The table lists mean nearest-neighbour distance, transverse speed of sound and maximum zone-centre phonon frequency without LO shift for 18 crystals that contain aluminium. We compute every value with PET-OMat-S, running UPET.

| crystal | mean nearest-neighbour distance (Å) | transverse speed of sound (km/s) | max. phonon at Γ, no LO shift (cm⁻¹) |
|---|---|---|---|
| TaAl12 (Im-3) | 2.769 | 3.1 | 335.81 |
| Al3Ga2InSb6 (P3m1) | 2.715 | 2.3 | 307.05 |
| TiAl6Ni (C2/m) | 2.659 | 3.6 | 351.79 |
| AlCu2Mo3 (P4/mmm) | 2.658 | 2.3 | 346.08 |
| TiAlCoMo (F-43m) | 2.650 | 2.3 | 326.51 |
| Al3BiSbAs (P3m1) | 2.611 | 2.5 | 341.73 |
| Al2CuRu3 (P-3m1) | 2.570 | 3.2 | 333.85 |
| TaAlCoIr (P4mm) | 2.569 | 2.6 | 343.99 |
| AlGaNiPd (P4mm) | 2.551 | 2.4 | 299.71 |
| Mn6AlSn (P-6m2) | 2.548 | 2.7 | 301.53 |
| Al3NiAg (P3m1) | 2.492 | 3.5 | 353.10 |
| Al4GaCo5 (P4/mmm) | 2.473 | 3.7 | 392.90 |
| Al2Ga4As3P3 (Cm) | 2.411 | 3.3 | 412.26 |
| TaAlMoC (P6_3mc) | 2.302 | 3.3 | 633.32 |
| TiAlC2 (R-3m) | 2.154 | 4.7 | 689.48 |
| NbAlSe2O2 (Cmmm) | 2.139 | 2.5 | 581.44 |
| Al8Si3C3 (C2/m) | 2.110 | 3.6 | 714.70 |
| AlGaInN3 (P6_3mc) | 1.961 | 4.0 | 744.23 |

Mean nearest-neighbour distance and maximum zone-centre phonon frequency without LO shift tend to pull in opposite directions here: a larger mean nearest-neighbour distance usually comes with a lower maximum zone-centre phonon frequency without LO shift. Compare TiAl6Ni with Mn6AlSn. With 2.659 Å against 2.548 Å, TiAl6Ni has the larger mean nearest-neighbour distance, yet its maximum zone-centre phonon frequency without LO shift of 351.79 cm⁻¹ comes out higher than the 301.53 cm⁻¹ we find for Mn6AlSn. The mean nearest-neighbour distance runs from 1.961 Å for AlGaInN3 up to 2.769 Å for TaAl12. We cannot tell from calculations of this kind whether each crystal here can actually be made, and some are known only on paper.